Below are 7 point defects in crystals that contain indium. For each, the table gives defect formation energy and maximum shift of a host atom as calculated with PBE in VASP 6.6.1.

| crystal | crystal structure | defect | defect formation energy (eV) | max. shift of a host atom (Å) |
|---|---|---|---|---|
| In4Sb3As | P-43m | As interstitial, cell of 33 atoms | 1.85 | 1.35 |
| GaIn2N3 | P3m1 | Ga interstitial, cell of 37 atoms | 3.61 | 1.32 |
| AlIn3N4 | Pm | In vacancy (site 2 of 3), cell of 31 atoms | 5.86 | 0.25 |
| Ga3InO6 | Cm | O vacancy (site 2 of 6), cell of 29 atoms | 4.04 | 0.24 |
| AlIn3O6 | R3 | In-on-Al antisite, cell of 40 atoms | 3.81 | 0.22 |
| In4As3P | P3m1 | As vacancy (site 2 of 3), cell of 31 atoms | 2.26 | 0.15 |
| AlIn3P4 | P-43m | P-on-In antisite, cell of 32 atoms | 2.25 | 0.11 |

The In vacancy in AlIn3N4 has the highest defect formation energy in the table, 5.86 eV. The As interstitial in In4Sb3As has the lowest defect formation energy, 1.85 eV. No clear trend connects defect formation energy with maximum shift of a host atom for these crystals.